**Density and volume per atom of crystals that contain arsenic**

This memo reports density and volume per atom for 7 crystals that contain arsenic. All values come from PET-OMat-S calculations in UPET 0.3.1.

| crystal | structure | density (g/cm³) | volume per atom (Å³) |
|---|---|---|---|
| In4BAs2P3 | R3m | 4.785 | 24.7 |
| Cs2KAsI6 | Fm-3m | 3.824 | 49.6 |
| In2AsP | P2_13 | 5.455 | 25.5 |
| NbAs2 | I4/mmm | 7.855 | 17.1 |
| InAs | wurtzite | 5.306 | 29.7 |
| LiLaVAs2 | Pmmm | 5.812 | 19.8 |
| AlGa2SbAs2 | I-4m2 | 4.719 | 25.7 |

- The volume per atom and the density mostly move in opposite directions across the table.
- In2AsP and In4BAs2P3 go the other way. In2AsP has the larger volume per atom, 25.5 Å³ against 24.7 Å³, and still its density is higher, 5.455 g/cm³ against 4.785 g/cm³.
- Although In2AsP has more volume per atom than In4BAs2P3, it has the higher density. The mean atomic mass explains this fully: 83.9 u for In2AsP against 71.3 u for In4BAs2P3. Density equals mean atomic mass over volume per atom, so the heavier atoms outweigh the extra room.
- At 7.855 g/cm³, the density of NbAs2 is the highest in the set. Cs2KAsI6 has the lowest, 3.824 g/cm³.